Results for films with (111) faces (density of states near the Fermi level and mean nearest-neighbour distance)

For this table I ran Quantum ESPRESSO with PBEsol on 9 films with (111) faces and took their density of states near the Fermi level and mean nearest-neighbour distance from the output.

| crystal | crystal structure | film | DOS within 0.2 eV of the Fermi level (states/eV per atom) | mean nearest-neighbour distance (Å) |
|---|---|---|---|---|
| ScIn3(111) | Cu3Au type | 7.7 Å | 0.7 | 3.0881 |
| Mo3Se2O4(111) | – | 8 Å, Se at the surface | 0.5 | 2.1902 |
| Ni2Rh3(111) | – | 11 Å, Ni at the surface | 1.8 | 2.5520 |
| Ru(111) | fcc | 19.6 Å | 1.2 | 2.6278 |
| Fe(111) | fcc | 5.9 Å | 1.8 | 2.3914 |
| Ir(111) | – | 11 Å, Ir at the surface | 1.1 | 2.6774 |
| TaCo3(111) | Cu3Au type | 4.1 Å | 1.9 | 2.4203 |
| NiMo3(111) | Cu3Au type | 6.6 Å | 1.3 | 2.6377 |
| Cr(111) | bcc | 7.3 Å | 0.9 | 2.2878 |

I get the highest density of states near the Fermi level for TaCo3(111) (1.9 states/eV per atom) and the lowest density of states near the Fermi level for Mo3Se2O4(111) (0.5 states/eV per atom). In this table, mean nearest-neighbour distance does not follow density of states near the Fermi level in any consistent direction.